Maximum atomic spin moment, lattice parameter c and Fermi velocity for a set of crystals of space group P2/m

Calculations with LDA, performed in SIESTA 5.4.2, provide the maximum atomic spin moment, lattice parameter c and Fermi velocity of the 10 crystals of space group P2/m gathered in the following table.

```
crystal  max. spin moment of an atom (μB)  c (Å)  mean Fermi velocity (×10⁵ m/s)
FeNiPd2                              2.92  4.558                           2.997
FeNiPt2                              2.89  4.611                           3.387
Fe2NiPt                              2.64  4.411                           3.124
FeCo2Pt                              2.56  4.392                           2.892
FeCo2Ni                              2.36  4.227                           2.630
Fe2NiIr                              2.21  4.330                           2.527
Fe2CoNi                              1.90  4.214                           2.256
CoNi2Pd                              1.64  4.333                           2.554
CoNi2Pt                              1.53  4.335                           2.650
CoNi2Cu                              1.46  4.263                           2.354
```

On the whole, the lattice parameter c is larger where the Fermi velocity is higher, although the trend is not strict. Among the departures from this tendency is FeCo2Ni. Its Fermi velocity of 2.630 ×10⁵ m/s exceeds the 2.527 ×10⁵ m/s of Fe2NiIr, whereas its lattice parameter c (4.227 Å) is smaller than the 4.330 Å found for Fe2NiIr.

Among these crystals, FeNiPt2 has the highest Fermi velocity, at 3.387 ×10⁵ m/s, while Fe2CoNi has the lowest, at 2.256 ×10⁵ m/s. The mean Fermi velocity is 3.013 ×10⁵ m/s among the 4 crystals that contain platinum and 2.553 ×10⁵ m/s among the remaining ones.